The following elastic constant C44, mean nearest-neighbour distance, Young's modulus and density of 11 crystals that contain niobium come from calculations I ran in VASP with r2SCAN+rVV10.

| crystal | C44 (GPa) | mean nearest-neighbour distance (Å) | Young's modulus (GPa) | density (g/cm³) |
|---|---|---|---|---|
| Nb3Au (Pm-3n) | 44 | 2.691 | 185.0 | 11.06 |
| Nb3Pt (Pm-3n) | 66 | 2.668 | 239.1 | 11.30 |
| NbFeSb (half-Heusler) | 73 | 2.560 | 233.1 | 8.70 |
| Hf3NbO8 (Pm-3m) | 79 | 2.168 | 318.9 | 9.98 |
| KNbO3 (cubic perovskite) | 102 | 2.159 | 315.7 | 4.72 |
| RbNbO3 (cubic perovskite) | 113 | 2.183 | 320.1 | 5.74 |
| NbO (Pm-3m) | 125 | 2.105 | 402.2 | 7.27 |
| NbC (rock salt) | 173 | 2.251 | 509.7 | 7.64 |
| NbRu3 (Cu3Au type) | 186 | 2.734 | 361.7 | 11.38 |
| NbB2 (P6/mmm) | 215 | 2.015 | 498.6 | 6.80 |
| NbIr3 (Cu3Au type) | 265 | 2.762 | 547.4 | 18.66 |

Of all entries, NbIr3 shows the highest elastic constant C44 (265 GPa) and Nb3Au the lowest (44 GPa). I see a general tendency for elastic constant C44 and Young's modulus to increase together. The tendency does not hold for NbFeSb and Nb3Pt. Although NbFeSb has the higher elastic constant C44, 73 GPa compared with 66 GPa, its Young's modulus of 233.1 GPa is lower than the 239.1 GPa of Nb3Pt.